### Calculated maximum gap near the Fermi level, change in volume per atom and substitution energy of point defects in crystals that contain yttrium

The following table summarises the maximum gap near the Fermi level, change in volume per atom and substitution energy obtained so far for 11 point defects in crystals that contain yttrium. Every value comes from a calculation with r2SCAN, run in the unnamed code.

```
crystal    crystal structure                      defect  max. gap near the Fermi level (eV)  change in volume (%)  substitution energy (eV)
BaY2O4                spinel  Ca-doped, cell of 56 atoms                                3.96                  -1.3                     -0.45
Y3InN4                I4/mmm  Ga-doped, cell of 32 atoms                                1.27                  -0.1                      0.37
YGa2N3                  P3m1  Mn-doped, cell of 24 atoms                                0.35                   0.3                      0.87
Y2Ti2O7                Fd-3m   N-doped, cell of 44 atoms                                1.58                   0.6                      5.38
YCuO2                   R-3m  Ag-doped, cell of 28 atoms                                2.93                   0.9                      0.51
Y3Sc2InN6               P3m1  Sr-doped, cell of 36 atoms                                1.01                   1.2                      3.74
Y2C3N6                  C2/m  Ga-doped, cell of 33 atoms                                2.75                   2.2                      3.58
Y2O3                    C2/m  Ge-doped, cell of 45 atoms                                1.78                   3.2                     10.10
SrYCuSe3                Cmcm  Pb-doped, cell of 36 atoms                                1.17                   3.3                      3.10
YSc2InN4               I-4m2  Se-doped, cell of 32 atoms                                0.99                   4.8                      3.04
Y2TaNbO8                  C2  Br-doped, cell of 24 atoms                                3.00                   8.0                      5.67
```

Within this set, the maximum gap near the Fermi level does not follow the change in volume per atom in any recognisable way. The mean maximum gap near the Fermi level of the 5 crystals that contain oxygen is 2.65 eV. The crystals that remain have a mean maximum gap near the Fermi level of 1.26 eV. The largest maximum gap near the Fermi level in the table belongs to Ca-doped BaY2O4 (3.96 eV), and the smallest to Mn-doped YGa2N3 (0.35 eV). All defects considered here are neutral, with energies given for atoms exchanged with the pure elements.